The calculated mean nearest-neighbour distance and surface energy of a set of films with (10-10) faces that contain silver

For each of 9 films with (10-10) faces that contain silver, the table gives the mean nearest-neighbour distance and surface energy, computed with PET-OMat-S using the UPET code.

```
crystal,crystal structure,film,mean nearest-neighbour distance (Å),surface energy (J/m²)
CrAgO2(10-10),R-3m,5.2 Å,1.941,1.7
TiAgGe(10-10),P-62m,17.5 Å,2.624,1.3
MgAl2AgAu2(10-10),P-3m1,11.6 Å,2.660,1.0
YAgPb(10-10),P-62m,13.1 Å,3.000,1.0
CoAg(10-10),R-3m,6.3 Å,2.524,1.0
Ca3Ag3SbAs2(10-10),P-62m,6.2 Å,2.772,0.8
AlAg(10-10),P-3m1,10.3 Å,2.714,0.8
AgPtBi2(10-10),P-3m1,11.5 Å,2.828,0.5
InAg3(10-10),P-3m1,5.2 Å,2.854,0.5
```

A higher surface energy tends to go with a smaller mean nearest-neighbour distance in this table. The trend is not without exceptions. The surface energy of YAgPb(10-10) is higher than that of Ca3Ag3SbAs2(10-10), 1.0 J/m² compared with 0.8 J/m², but the mean nearest-neighbour distance of YAgPb(10-10) is larger: 3.000 Å against 2.772 Å. YAgPb(10-10) has the largest mean nearest-neighbour distance in the table, 3.000 Å, and CrAgO2(10-10) the smallest mean nearest-neighbour distance, 1.941 Å.